Table of mean nearest-neighbour distance and density for crystals that contain lanthanum

The table lists the mean nearest-neighbour distance and density of 11 crystals that contain lanthanum, as calculated with PET-MAD-S 1.6 in UPET. The mean atomic mass is not a calculated result but follows from the formula.

| crystal | structure | mean atomic mass (u) | mean nearest-neighbour distance (Å) | density (g/cm³) |
|---|---|---|---|---|
| LaAlPb | I4_1md | 124.4 | 2.93 | 7.41 |
| LaPt2Si2 | P4/nmm | 117.0 | 2.63 | 10.63 |
| LaAl3Hg | I4mm | 84.1 | 2.75 | 6.46 |
| LaTaP2Cl2 | R-3m | 75.5 | 2.62 | 5.36 |
| La2MgBiO6 | R-3 | 60.7 | 2.15 | 7.16 |
| La2ZnO4 | I4/mmm | 58.2 | 2.15 | 7.06 |
| La2TaAlO7 | Cmmm | 54.3 | 2.11 | 6.35 |
| Li3LaSbP | P3m1 | 52.1 | 2.72 | 4.24 |
| LaHO2 | P2_1/m | 43.0 | 1.69 | 5.34 |
| LaSc2AlN4 | I-4m2 | 39.0 | 2.17 | 5.06 |
| LaB12 | Fm-3m | 20.7 | 1.84 | 4.08 |

Where the mean nearest-neighbour distance is larger, the mean atomic mass is usually higher too. An exception is Li3LaSbP: its mean nearest-neighbour distance is larger than that of La2MgBiO6 (2.72 Å against 2.15 Å), yet its mean atomic mass is lower (52.1 u against 60.7 u). A mean nearest-neighbour distance of 2.93 Å is calculated for LaAlPb, the largest value in the table. The smallest, 1.69 Å, belongs to LaHO2.